This entry collects density, bulk modulus, shear modulus and formation energy of 13 crystals of space group Cmmm. We calculated everything with PET-OMat-S, using UPET.

```
crystal	density (g/cm³)	bulk modulus (GPa)	shear modulus (GPa)	formation energy (eV/atom)
CaMgScGe2	3.9	60.1	45.29	-0.59
CoNi2RuSi8	5.1	160.1	43.29	-0.38
Ti3MoN4	6.3	287.1	128.39	-1.39
AlFeCo2	7.2	183.5	98.92	-0.34
Y2AlGaCo8	7.2	120.2	57.98	-0.25
Mn2Fe2N	7.6	178.4	73.99	-0.10
Mn3Co2RuGe6	7.6	144.4	85.22	-0.17
ZrTiNi8As4	8.2	170.0	60.19	-0.48
Al2GaCo2Pt	9.4	172.7	58.47	-0.56
Fe9Pt2Ge	10.5	141.1	25.79	-0.08
ZrHf3N4	12.0	249.9	134.61	-1.81
LaPd2Pt3	13.7	150.1	56.65	-0.69
MnPt7	19.2	192.0	58.59	-0.19
```

In most cases the crystal with the higher bulk modulus also has the higher shear modulus. Compare Al2GaCo2Pt with Mn3Co2RuGe6: bulk modulus is 172.7 GPa and 144.4 GPa, shear modulus is 58.47 GPa and 85.22 GPa. So Al2GaCo2Pt has the higher bulk modulus but the lower shear modulus. CoNi2RuSi8 also goes against the trend when compared with Y2AlGaCo8. It has the higher bulk modulus, 160.1 GPa to 120.2 GPa, and still its shear modulus of 43.29 GPa is lower than the 57.98 GPa found for Y2AlGaCo8. If we group the 3 crystals that contain nitrogen on their own, their shear modulus averages 112.33 GPa. The others average 59.04 GPa. The shear modulus of ZrHf3N4 is highest in the table at 134.61 GPa, while that of Fe9Pt2Ge is lowest at 25.79 GPa.